Films with (100) faces: mean nearest-neighbour distance and surface energy

Below are the mean nearest-neighbour distance and surface energy of 15 films with (100) faces. All values come from calculations with MACE-MPA-0 in MACE.

| crystal | crystal structure | film | mean nearest-neighbour distance (Å) | surface energy (J/m²) |
|---|---|---|---|---|
| La4InTe3(100) | I4/mmm | 6.4 Å | 3.22 | 0.4 |
| TiNiSiGe(100) | Pmn2_1 | 5.7 Å | 2.46 | 1.3 |
| Mg5ZnO6(100) | C2/m | 6.3 Å | 2.12 | 0.8 |
| CrFeAs(100) | P4/nmm | 3.6 Å | 2.42 | 1.2 |
| NbGa3(100) | I4/mmm | 9.4 Å | 2.69 | 1.5 |
| ZnCd2SeS2(100) | I-4m2 | 4.1 Å | 2.41 | 0.2 |
| Sr4As2O(100) | I4/mmm | 9.7 Å | 2.73 | 0.6 |
| TiVO4(100) | Pmn2_1 | 5.8 Å | 1.80 | 0.9 |
| Cd3TeSeS(100) | Imm2 | 4.4 Å | 2.59 | 0.2 |
| Sr2MgWO6(100) | I4/m | 11.1 Å | 2.04 | 1.2 |
| TiGeO4(100) | Cmmm | 6.4 Å | 1.85 | 0.4 |
| TiSiO4(100) | Cmmm | 9.4 Å | 1.79 | 0.7 |
| Al2CoCuRu2(100) | Cmmm | 8.2 Å | 2.53 | 2.2 |
| CoRuSiGe(100) | P2_1 | 13.9 Å | 2.35 | 1.8 |
| Sc2AlN3(100) | C2/m | 13.8 Å | 2.04 | 2.5 |

Nearly equal in mean nearest-neighbour distance, at 2.42 Å and 2.41 Å, CrFeAs(100) and ZnCd2SeS2(100) still differ clearly in surface energy, at 1.2 J/m² and 0.2 J/m². In this table, the mean nearest-neighbour distance and the surface energy show no clear relation.